# The electron affinity, ionisation energy and effective electron mass of sheets that contain oxygen

Using the unnamed code and rVV10, we calculated the electron affinity, ionisation energy and effective electron mass for 9 sheets that contain oxygen, and the table shows the results.

```
crystal             form  electron affinity (eV)  ionisation energy (eV)  electron mass (mₑ)
CaCl2O4         2 layers                    2.50                     4.9                0.69
PbO             4 layers                    2.95                     4.4                0.62
PbSeO3          2 layers                    2.98                     6.0                0.56
Sn2O3       single layer                    3.75                     5.6                0.85
Tl2O        single layer                    4.00                     5.0                0.14
PdPtTe4O10      2 layers                    4.08                     4.5                1.01
CrClO           3 layers                    5.10                     5.9                1.10
CoMoTeO6        2 layers                    5.71                     6.4                4.96
MoO3        single layer                    6.79                     8.6                0.66
```

Here electron affinity and ionisation energy go hand in hand. Where the electron affinity is larger, the ionisation energy is usually higher too. Compare PdPtTe4O10 with PbSeO3. PdPtTe4O10 has a larger electron affinity, 4.08 eV against 2.98 eV, and still its ionisation energy, at 4.5 eV, is lower than that of PbSeO3, at 6.0 eV. MoO3 has the highest ionisation energy in the table, at 8.6 eV, and PbO the lowest, at 4.4 eV.